The data set covers 11 crystals that contain platinum. Their volume per atom and net spin moment per atom are computed values, from PBE+U calculations run in VASP. Whether each of these crystals can be made is not shown by the calculations, and some of them exist only on paper.

```
crystal               volume per atom (Å³)  net moment per atom (μB)
La5Gd2Pt16 (I-42m)                   20.67                      0.62
FePtGe2O6 (Cmmm)                     10.83                      0.00
Eu2Ga10Pt (I4/mmm)                   20.49                      0.00
EuAlIn6Pt2 (I4/mmm)                  23.59                      0.00
NiAg2PtO4 (Pc)                       13.58                      0.00
CsCoPtF5 (Imma)                      17.44                      0.00
NiPt2P2O10 (P2_1/c)                  11.85                      0.00
Ca2GdPt3As3 (I4_1md)                 21.83                      0.79
Gd6Pt13Ge4 (Im-3m)                   19.29                      1.85
EuPt2Ge2 (P2_1/c)                    20.00                      1.41
Gd2MgPtO6 (P2_1/c)                   12.11                      1.40
```

The net spin moment per atom of a crystal here gives little indication of its volume per atom.